## Films with (10-10) faces: electron affinity and minimum direct gap

Here we look at 6 films with (10-10) faces. Their electron affinity and minimum direct gap were calculated with WC in GPAW and are given in the table. The crystal structures had been relaxed with r2SCAN before these calculations.

```json
[
  {"crystal": "ZnO(10-10)", "crystal structure": "wurtzite", "film": "11.4 Å", "electron affinity (eV)": 4.90, "minimum direct gap (eV)": 0.9},
  {"crystal": "MgS(10-10)", "crystal structure": "wurtzite", "film": "3.5 Å", "electron affinity (eV)": 2.60, "minimum direct gap (eV)": 4.0},
  {"crystal": "SiC(10-10)", "crystal structure": "wurtzite", "film": "8.0 Å, H-capped", "electron affinity (eV)": 2.09, "minimum direct gap (eV)": 3.1},
  {"crystal": "CdSe(10-10)", "crystal structure": "wurtzite", "film": "3.8 Å", "electron affinity (eV)": 3.93, "minimum direct gap (eV)": 1.7},
  {"crystal": "Mg3Zn2CdTe6(10-10)", "crystal structure": "P31m", "film": "20.1 Å", "electron affinity (eV)": 3.86, "minimum direct gap (eV)": 1.7},
  {"crystal": "GaSb(10-10)", "crystal structure": "wurtzite", "film": "11.2 Å", "electron affinity (eV)": 4.10, "minimum direct gap (eV)": 0.6}
]
```

The electron affinity and the minimum direct gap mostly move in opposite directions here. ZnO(10-10) and GaSb(10-10) go against this. Although ZnO(10-10) has the larger electron affinity of the two, 4.90 eV against 4.10 eV, its minimum direct gap is larger, 0.9 eV against 0.6 eV. The largest minimum direct gap belongs to MgS(10-10) (4.0 eV). The smallest minimum direct gap belongs to GaSb(10-10) (0.6 eV).